Below are 7 crystals that contain titanium with their band gaps, calculated with CAM-B3LYP using VASP. Before the calculations, each structure was relaxed with HSE06. The mean atomic mass is set by the formula alone, not by the calculations.

| crystal | structure | band gap (eV) | mean atomic mass (u) |
|---|---|---|---|
| TiGeO4 | I-4 | 9.448 | 30.7 |
| Zr2HfTiO8 | C222 | 7.788 | 44.7 |
| CaTiO3 | I4/mcm | 6.882 | 27.2 |
| Zr2HfTiS2O6 | C2 | 5.143 | 47.4 |
| Zr2HfTiS6O2 | C2 | 4.197 | 52.8 |
| Zr2HfTiS4O4 | C2 | 4.110 | 50.1 |
| Zr2HfTiS8 | C222 | 3.470 | 55.4 |

Ordering the crystals by rising mean atomic mass puts them roughly in order of falling band gap. The tendency does not hold for TiGeO4 and CaTiO3. With 30.7 u, TiGeO4 has a higher mean atomic mass than CaTiO3 (27.2 u), while its band gap, 9.448 eV, is larger than that of CaTiO3 (6.882 eV). By band gap, TiGeO4 comes out on top with 9.448 eV and Zr2HfTiS8 at the bottom with 3.470 eV. Averaged over the 4 crystals that contain sulfur, the band gap is 4.230 eV. For the others it is 8.039 eV.